## Calculated mean nearest-neighbour distance and density for crystals that contain niobium

For 6 crystals that contain niobium I computed the mean nearest-neighbour distance and density using PBE+D2 as implemented in Quantum ESPRESSO 7.5. The values are collected below.

```
crystal  structure  mean nearest-neighbour distance (Å)  density (g/cm³)
NbMo          R-3m                               2.7153             9.10
NbMo          P2/m                               2.7154             9.31
NbMo     CsCl type                               2.7955             9.32
Nb2Se5        C2/m                               2.4233             4.11
NbSe2    CdI2 type                               2.6048             6.33
NbMo          Cmmm                               2.7727             9.33
```

The density ranges from 4.11 g/cm³ for Nb2Se5 to 9.33 g/cm³ for NbMo (Cmmm). On the whole, the mean nearest-neighbour distance is larger where the density is higher. NbMo (Cmmm) does not fit this: its density is higher than that of NbMo (CsCl type) (9.33 g/cm³ against 9.32 g/cm³), yet its mean nearest-neighbour distance is smaller (2.7727 Å against 2.7955 Å).